Listed are 14 crystals of three elements with their effective electron mass and minimum direct gap, as calculated with AM05 in VASP. All structures are those obtained by prior relaxation with PBE.

```
crystal    structure  electron mass (mₑ)  minimum direct gap (eV)
Hf2SiN4           Cc               1.433                      2.4
Y3In2N5         R-3m               0.485                      1.7
Hf2Sn3O10       Cmmm               0.322                      2.1
AlB5P6            Cm               0.313                      1.3
Cs2BrCl         P4mm               0.340                      4.4
K2BrCl          P4mm               0.371                      4.3
Sn4SeS7          R3m               0.425                      1.0
Cd6SeS5         P3m1               0.104                      0.7
Zr2Sn3O10       Cmmm               0.389                      2.2
GeSnO2          Imma               0.366                      2.0
AlIn4P5         Imm2               0.075                      0.9
AlIn2N3         P3m1               0.072                      0.3
HfSi2O6         C222               0.590                      5.3
Si2CO6          C222               0.547                      6.0
```

Among these crystals the effective electron mass is largest for Hf2SiN4 (1.433 mₑ) and smallest for AlIn2N3 (0.072 mₑ). Effective electron mass and minimum direct gap tend to rise together, a larger effective electron mass mostly going with a larger minimum direct gap. Y3In2N5 departs from this: its effective electron mass is larger than that of Cs2BrCl (0.485 mₑ against 0.340 mₑ), yet its minimum direct gap is smaller (1.7 eV against 4.4 eV). The effective electron mass of K2BrCl (0.371 mₑ) is close to that of GeSnO2 (0.366 mₑ), while the minimum direct gap is 4.3 eV and 2.0 eV respectively. The effective electron mass averages 0.857 mₑ among the 3 crystals that contain silicon and 0.297 mₑ among the rest.